## Point defects in crystals that contain aluminium and their calculated maximum shift of a host atom and maximum gap near the Fermi level

For 17 point defects in crystals that contain aluminium, we calculated the maximum shift of a host atom and maximum gap near the Fermi level with PBEsol, using GPAW, and collect the results in the following table.

<table>
<tr><th>crystal</th><th>crystal structure</th><th>defect</th><th>max. shift of a host atom (Å)</th><th>max. gap near the Fermi level (eV)</th></tr>
<tr><td>AlGa4As5</td><td>R3m</td><td>Ga-on-Al antisite, cell of 40 atoms</td><td>0.01</td><td>0.53</td></tr>
<tr><td>AlGa2As3</td><td>Cm</td><td>Ga vacancy (site 4 of 4), cell of 23 atoms</td><td>0.25</td><td>0.56</td></tr>
<tr><td>AlGa5As6</td><td>Pm</td><td>Li interstitial, cell of 25 atoms</td><td>0.07</td><td>0.60</td></tr>
<tr><td>Al4As3P</td><td>Pmm2</td><td>As-on-P antisite, cell of 32 atoms</td><td>0.06</td><td>1.22</td></tr>
<tr><td>AlGaIn2S6</td><td>R3</td><td>In vacancy (site 1 of 2), cell of 29 atoms</td><td>0.97</td><td>0.65</td></tr>
<tr><td>ScAl2GaSe6</td><td>R3</td><td>Ga-on-Al antisite (site 1 of 2), cell of 40 atoms</td><td>0.05</td><td>0.59</td></tr>
<tr><td>LiAlH4</td><td>Cmm2</td><td>H vacancy (site 1 of 2), +0.75% biaxial strain in the (110) plane, cell of 47 atoms</td><td>1.44</td><td>3.04</td></tr>
<tr><td>MgAl2Se2S2</td><td>I4_1md</td><td>Al interstitial, cell of 29 atoms</td><td>1.73</td><td>0.29</td></tr>
<tr><td>Ga3AlAs4</td><td>Pm</td><td>Ga vacancy (site 5 of 6), cell of 31 atoms</td><td>0.28</td><td>0.48</td></tr>
<tr><td>Al2GaAs3</td><td>Imm2</td><td>Al vacancy, cell of 29 atoms</td><td>0.30</td><td>1.14</td></tr>
<tr><td>GaAlAs2</td><td>R3m</td><td>As vacancy (next to 1 Al and 3 Ga), cell of 27 atoms</td><td>0.31</td><td>0.76</td></tr>
<tr><td>AlAs</td><td>wurtzite</td><td>Al interstitial, cell of 37 atoms</td><td>0.11</td><td>0.79</td></tr>
<tr><td>Na3AlP2</td><td>Ibam</td><td>Na interstitial, cell of 25 atoms</td><td>0.70</td><td>1.28</td></tr>
<tr><td>Al5InAs5P</td><td>Cm</td><td>In interstitial, cell of 37 atoms</td><td>0.28</td><td>0.47</td></tr>
<tr><td>Al2InSbAs2</td><td>Imm2</td><td>H interstitial, cell of 31 atoms</td><td>0.44</td><td>0.59</td></tr>
<tr><td>AlGaInAs3</td><td>P3m1</td><td>Al-on-Ga antisite, cell of 24 atoms</td><td>0.01</td><td>0.31</td></tr>
<tr><td>Al3Ga5As8</td><td>Cm</td><td>Li interstitial, cell of 33 atoms</td><td>0.11</td><td>0.78</td></tr>
</table>

The maximum gap near the Fermi level does not follow the maximum shift of a host atom in any obvious way here. For the 12 crystals that contain arsenic, the mean maximum shift of a host atom comes to 0.19 Å. The other crystals give a mean of 0.98 Å.